The table lists the transverse speed of sound, minimum optical phonon frequency and formation energy of 14 crystals of three elements, calculated with PET-OMat-S in UPET. Unlike the other columns, the mean atomic mass is determined by the formula alone and was not calculated.

```
crystal    structure  transverse speed of sound (km/s)  min. optical phonon at Γ (cm⁻¹)  formation energy (eV/atom)  mean atomic mass (u)
Zn5Te2S3         R3m                               2.3                             31.0                      -0.609                  67.8
LaAlGa         P-6m2                               3.0                             80.4                      -0.604                  78.5
AuPtSn2        P-3m1                               1.3                             54.4                      -0.378                 157.4
Ta2Ni5Pd5       Pmmm                               2.6                             65.5                      -0.278                  99.0
TiWSi2          R-3m                               2.5                            109.7                       0.002                  72.0
CdSiAs2          R3m                               1.8                             50.3                       0.041                  72.6
MgCuP       P6_3/mmc                               2.5                             71.2                      -0.399                  39.6
In2SbAs        P-4m2                               2.0                             43.6                      -0.158                 106.6
TiNiSi2       P4/mmm                               3.1                             84.3                      -0.501                  40.7
Fe2CoSn        F-43m                               2.7                            176.6                       0.008                  72.3
CaCu4Sb12       Im-3                               1.5                            -52.0                      -0.022                 103.3
MnCoB           Pnma                               4.5                            181.5                      -0.343                  41.6
InNiAu2         Pmmm                               1.4                             51.4                      -0.089                 141.9
ZrWN2          P-3m1                               4.2                            131.4                      -0.796                  75.8
```

A higher minimum optical phonon frequency is, for most entries, accompanied by a higher transverse speed of sound. This does not apply to every pair. AuPtSn2 has a higher minimum optical phonon frequency than Zn5Te2S3 (54.4 cm⁻¹ and 31.0 cm⁻¹) and nevertheless a lower transverse speed of sound (1.3 km/s and 2.3 km/s). The tendency is also not followed by TiWSi2 relative to LaAlGa. The minimum optical phonon frequency is higher for TiWSi2 (109.7 cm⁻¹) than for LaAlGa (80.4 cm⁻¹), whereas the transverse speed of sound is lower for TiWSi2 (2.5 km/s) than for LaAlGa (3.0 km/s). MnCoB and AuPtSn2 mark the two ends of the transverse speed of sound range, at 4.5 km/s and 1.3 km/s respectively.

By the convention used in the table, an imaginary phonon frequency appears as a negative number. A structure with such a frequency is not stable in the form considered.